### Computed formation energy, mean nearest-neighbour distance, minimum direct gap and density of crystals that contain hydrogen

What follows is a table of 7 crystals that contain hydrogen with their formation energy, mean nearest-neighbour distance, minimum direct gap and density. None of the values is measured. All were calculated at the PBEsol+D3(BJ) level using SIESTA 5.4.2.

```
crystal          formation energy (eV/atom)  mean nearest-neighbour distance (Å)  minimum direct gap (eV)  density (g/cm³)
AlH3 (Pnnm)                          −0.049                                 1.73                    3.050              1.3
H4C5 (P2_1/c)                         0.057                                 1.15                    2.865              1.3
NaZnHBr2 (Pmmm)                      −0.997                                 2.38                    2.438              4.4
NaMgHBr2 (Pmmm)                      −1.341                                 2.45                    4.096              3.4
H13C16NO2 (P-1)                      −0.153                                 1.20                    0.575              1.6
NaCdHBr2 (Pmmm)                      −1.028                                 2.50                    2.401              4.7
PH13C16O2 (P-1)                      −0.074                                 1.22                    1.069              1.5
```

The density and the formation energy tend to run against each other. Where the density is higher, the formation energy is mostly lower. The tendency does not always hold. For NaZnHBr2 the density is 4.4 g/cm³, for NaMgHBr2 it is 3.4 g/cm³. The formation energy of NaZnHBr2 is −0.997 eV/atom, which is higher than the −1.341 eV/atom of NaMgHBr2.